# Crystals with the cubic perovskite structure: lattice parameter a and band gap

Here are 11 crystals with the cubic perovskite structure, with their lattice parameter a and band gap as calculated with LAK using VASP.

| crystal | a (Å) | band gap (eV) |
|---|---|---|
| AlInO3 | 3.69 | 0.00 |
| LaFeO3 | 3.96 | 0.00 |
| KMgF3 | 3.96 | 8.33 |
| VClF3 | 3.97 | 0.00 |
| NdRuO3 | 4.00 | 0.00 |
| TaClF3 | 4.08 | 0.00 |
| CaHfO3 | 4.09 | 4.47 |
| KBiO3 | 4.23 | 0.00 |
| KCaCl3 | 5.35 | 5.38 |
| RbHgBr3 | 5.65 | 0.00 |
| CsSnBr3 | 5.88 | 0.98 |

As for lattice parameter a and band gap, the table gives no sign that one tracks the other. Looking at lattice parameter a alone, CsSnBr3 leads with 5.88 Å, and AlInO3 trails with 3.69 Å.